Here 11 point defects in crystals that contain selenium appear with their maximum atomic spin moment and density of states near the Fermi level, each computed with PBE+D3(BJ) using GPAW.

```
crystal     crystal structure                                      defect  max. spin moment of an atom (μB)  DOS within 0.4 eV of the Fermi level (states/eV per atom)
VWMo2Se8                P-6m2  Se vacancy (site 2 of 4), cell of 35 atoms                               0.2                                                      0.216
TaWSe2S2                 P3m1                   V-doped, cell of 24 atoms                               1.0                                                      0.321
VSbSe4                  P-6m2                                      25% Cl                               1.0                                                      0.329
TaSnSe4                 P-3m1           Cu interstitial, cell of 25 atoms                               0.0                                                      0.375
VWSe2S2                 P-6m2                  Bi-doped, cell of 24 atoms                               0.2                                                      0.377
Sc2CuSeS3               P-6m2                  Br-doped, cell of 28 atoms                               0.0                                                      0.417
VWSe4                   P-6m2                 W vacancy, cell of 23 atoms                               0.8                                                      0.571
VTeSe                   P-6m2            H interstitial, cell of 25 atoms                               0.7                                                      0.603
ScVTe2Se2               P-6m2                   P-doped, cell of 24 atoms                               0.7                                                      0.617
VSeS                   P6_3mc                  As-doped, cell of 24 atoms                               0.4                                                      0.650
TaNbTe2Se2              P-6m2                   V-doped, cell of 24 atoms                               1.2                                                      0.702
```

The maximum atomic spin moment and the density of states near the Fermi level show no clear relation in this table. Averaged over the 3 crystals that contain tellurium, the maximum atomic spin moment is 0.9 μB. The remaining crystals average 0.5 μB.